The table holds 8 point defects in crystals that contain indium with their maximum gap near the Fermi level, substitution energy, maximum atomic spin moment and distance to the site's neighbours, all calculated with r2SCAN using the unnamed code.

| crystal | crystal structure | defect | max. gap near the Fermi level (eV) | substitution energy (eV) | max. spin moment of an atom (μB) | mean distance to neighbours (Å) |
|---|---|---|---|---|---|---|
| In2Si2O7 | Fd-3m | Ga-doped, cell of 44 atoms | 2.44 | 4.63 | 0.11 | 1.96 |
| YSc5In2N8 | R3m | Si-doped, cell of 48 atoms | 0.30 | 5.77 | 0.18 | 2.59 |
| NbInO4 | P2/c | Cd-doped, cell of 24 atoms | 3.69 | 3.38 | 0.15 | 2.25 |
| Al5In2As4P3 | R3m | Sn-doped, cell of 42 atoms | 1.22 | 2.75 | 0.16 | 2.64 |
| In2S3 | R-3c | Ag-doped, cell of 40 atoms | 0.44 | 3.08 | 0.38 | 2.61 |
| GaInN2 | Cm | C-doped, cell of 36 atoms | 0.40 | 3.17 | 0.37 | 2.09 |
| Mg2InAgTe4 | I-42m | Pb-doped, cell of 40 atoms | 0.90 | 1.12 | 0.13 | 3.01 |
| Al3GaIn2N6 | P3m1 | Ge-doped, cell of 36 atoms | 0.62 | 5.10 | 0.21 | 2.42 |

As a rough rule, a larger maximum gap near the Fermi level comes with a smaller maximum atomic spin moment in these crystals. One exception is Ag-doped In2S3: its maximum gap near the Fermi level is larger than that of Si-doped YSc5In2N8 (0.44 eV against 0.30 eV), yet its maximum atomic spin moment is larger (0.38 μB against 0.18 μB). I get the smallest maximum gap near the Fermi level for Si-doped YSc5In2N8 (0.30 eV) and the largest maximum gap near the Fermi level for Cd-doped NbInO4 (3.69 eV). I split the table: the 3 crystals that contain nitrogen average 0.44 eV in maximum gap near the Fermi level, the remaining ones 1.74 eV. All defects are neutral, and the energies are for atoms exchanged with the pure elements.